## Table of electron affinity, ionisation energy and band gap for films with (001) faces

The table below lists the electron affinity, ionisation energy and band gap of 6 films with (001) faces, calculated with PBE+D4 in CP2K. The crystal structures were relaxed beforehand with PBEsol.

| crystal | crystal structure | film | electron affinity (eV) | ionisation energy (eV) | band gap (eV) |
|---|---|---|---|---|---|
| Na2S(001) | Pnma | 8.3 Å | 1.910 | 3.8 | 1.84 |
| SrO(001) | rock salt | 10.3 Å | 0.897 | 3.5 | 2.61 |
| AlN(001) | rock salt | 10.1 Å | 1.323 | 4.9 | 3.56 |
| Li2HIO(001) | Pnma | 13.0 Å | 1.893 | 5.8 | 3.90 |
| CsCNO(001) | Pnma | 11.2 Å | 1.112 | 5.6 | 4.51 |
| KF(001) | rock salt | 5.3 Å | 0.762 | 5.9 | 5.18 |

At one end of the band gap range stands KF(001) with 5.18 eV. At the other end stands Na2S(001) with 1.84 eV. The ionisation energy and the band gap tend to rise together: where the ionisation energy is higher, the band gap is usually larger too. The trend does not hold for every pair. Na2S(001) has the higher ionisation energy (3.8 eV against 3.5 eV), yet its band gap is smaller than that of SrO(001) (1.84 eV against 2.61 eV).